### Crystals with the rock-salt structure, calculated lattice parameter a and shear modulus

The table lists the lattice parameter a and shear modulus of 12 crystals with the rock-salt structure, calculated with LDA in VASP.

```
crystal,a (Å),shear modulus (GPa)
AlN,4.0182,239.58
VC,4.0931,234.84
VB,4.2139,158.58
InN,4.6125,109.01
CdO,4.6562,52.57
LaS,5.7706,44.76
LaSe,5.9815,36.18
CdSe,5.5798,32.68
SnTe,6.2482,32.60
SnSe,5.9036,32.19
LaTe,6.3511,24.47
LiI,5.8121,17.19
```

The shear modulus ranges from 17.19 GPa for LiI to 239.58 GPa for AlN. A higher shear modulus tends to accompany a smaller lattice parameter a, though not in every case. Although SnTe has a higher shear modulus than LiI (32.60 GPa and 17.19 GPa), its lattice parameter a of 6.2482 Å is larger than the 5.8121 Å of LiI. The series LaS 44.76 GPa, LaSe 36.18 GPa, LaTe 24.47 GPa replaces one element by heavier members of its group, and the shear modulus drops at each step.